Calculated band gaps of crystals of space group Cm

This table lists the band gaps of 11 crystals of space group Cm, which I calculated with AM05 in Quantum ESPRESSO 7.5. All structures come from an earlier relaxation with r2SCAN, and I used them as they were. The mean atomic mass is not a result of the calculations. It follows directly from each formula.

```json
[
  {"crystal": "AlGaIn2Sb4", "mean atomic mass (u)": 101.67, "band gap (eV)": 0.00},
  {"crystal": "Cu4SiGeTe6", "mean atomic mass (u)": 93.37, "band gap (eV)": 0.00},
  {"crystal": "TaWSi3Ge", "mean atomic mass (u)": 86.95, "band gap (eV)": 0.00},
  {"crystal": "Ti2Ta4WC7", "mean atomic mass (u)": 77.68, "band gap (eV)": 0.00},
  {"crystal": "AlInAs2", "mean atomic mass (u)": 72.91, "band gap (eV)": 0.56},
  {"crystal": "WMoSi3Ge", "mean atomic mass (u)": 72.78, "band gap (eV)": 0.00},
  {"crystal": "Ti2SnPb3O9", "mean atomic mass (u)": 65.34, "band gap (eV)": 2.37},
  {"crystal": "Zr3Hf3N4O6", "mean atomic mass (u)": 60.07, "band gap (eV)": 2.69},
  {"crystal": "La2SiGeO7", "mean atomic mass (u)": 44.59, "band gap (eV)": 4.40},
  {"crystal": "HfGa4Si2GeO14", "mean atomic mass (u)": 36.83, "band gap (eV)": 2.90},
  {"crystal": "MgTiO3", "mean atomic mass (u)": 24.03, "band gap (eV)": 2.58}
]
```

The band gap and the mean atomic mass tend to run against each other: where the band gap is larger, the mean atomic mass is mostly lower. This does not hold for La2SiGeO7 and MgTiO3: La2SiGeO7 has the larger band gap of the two, 4.40 eV against 2.58 eV, and still the higher mean atomic mass, 44.59 u against 24.03 u.